**Defect formation energy and outward shift of the neighbours of point defects in crystals that contain vanadium**

I ran 12 point defects in crystals that contain vanadium through Quantum ESPRESSO 7.5 at the PBE level. The table gives their defect formation energy and outward shift of the neighbours.

| crystal | crystal structure | defect | defect formation energy (eV) | mean outward shift of neighbours (Å) |
|---|---|---|---|---|
| V3Si | Pm-3n | Si-on-V antisite, cell of 32 atoms | -0.713 | 0.02 |
| VNiSi | half-Heusler | V-on-Ni antisite, cell of 24 atoms | 0.581 | 0.01 |
| Nb2VCN2 | I4/mmm | Nb vacancy, cell of 29 atoms | 1.224 | 0.01 |
| ScVSi2 | Pmn2_1 | V-on-Si antisite (next to 4 Sc, 2 Si and 3 V), cell of 32 atoms | 1.971 | 0.02 |
| V | bcc | V vacancy, cell of 31 atoms | 2.383 | -0.15 |
| V3Al | Pm-3n | Al vacancy, cell of 31 atoms | 3.096 | 0.00 |
| Li5VP2O9 | I4/mcm | Li-on-P antisite, cell of 34 atoms | 4.803 | 0.12 |
| HfVO4 | Cmmm | O vacancy (next to 2 Hf and 1 V), cell of 23 atoms | 4.909 | 0.20 |
| Li3VO4 | Pmn2_1 | O vacancy (site 3 of 3), cell of 31 atoms | 5.500 | 0.21 |
| Li2VZnO4 | P-6m2 | V vacancy, cell of 31 atoms | 6.158 | 0.32 |
| TiVO4 | Cmmm | Ti vacancy, cell of 23 atoms | 7.660 | 0.19 |
| Hf2TiVO8 | P2/m | Hf vacancy, cell of 23 atoms | 11.984 | 0.15 |

For defect formation energy, the Hf vacancy in Hf2TiVO8 is at the top with 11.984 eV. The Si-on-V antisite in V3Si is at the bottom with -0.713 eV. If you sort by defect formation energy, the outward shift of the neighbours mostly rises along with it. A higher defect formation energy tends to mean a larger outward shift of the neighbours. The Si-on-V antisite in V3Si and the V vacancy in V are a counterexample. With 2.383 eV against -0.713 eV, the V vacancy in V has the higher defect formation energy. But its outward shift of the neighbours is smaller: -0.15 Å, against 0.02 Å for the Si-on-V antisite in V3Si. I split the table. The 6 crystals that contain oxygen average 6.836 eV in defect formation energy. The remaining ones average 1.424 eV.